Calculated lattice thermal conductivity at 300 K and longitudinal speed of sound are given for 10 crystals of space group I-4m2. The calculations used PBEsol and were run in VASP.

| crystal | lattice thermal conductivity at 300 K (W/(m K)) | longitudinal speed of sound (km/s) |
|---|---|---|
| Si2Ge | 65 | 6.9 |
| GaIn2P3 | 37 | 5.1 |
| Si4GeSn | 30 | 6.2 |
| NbAlO4 | 14 | 7.8 |
| Zn2CdSeS2 | 12 | 4.6 |
| MgZn2Se3 | 12 | 4.4 |
| Ga5In3Sb8 | 11 | 3.8 |
| Ga2InSb2As | 9 | 4.0 |
| Cd3Te2S | 4 | 3.4 |
| Hg3TeS2 | 1 | 3.0 |

The lattice thermal conductivity at 300 K and the longitudinal speed of sound broadly rise together: a higher lattice thermal conductivity at 300 K usually comes with a higher longitudinal speed of sound. GaIn2P3 and NbAlO4 do not follow this tendency. GaIn2P3 has the higher lattice thermal conductivity at 300 K (37 W/(m K) against 14 W/(m K)), but its longitudinal speed of sound (5.1 km/s) is lower than that of NbAlO4 (7.8 km/s). NbAlO4 has the highest longitudinal speed of sound in this set (7.8 km/s). The lowest value is that of Hg3TeS2 (3.0 km/s).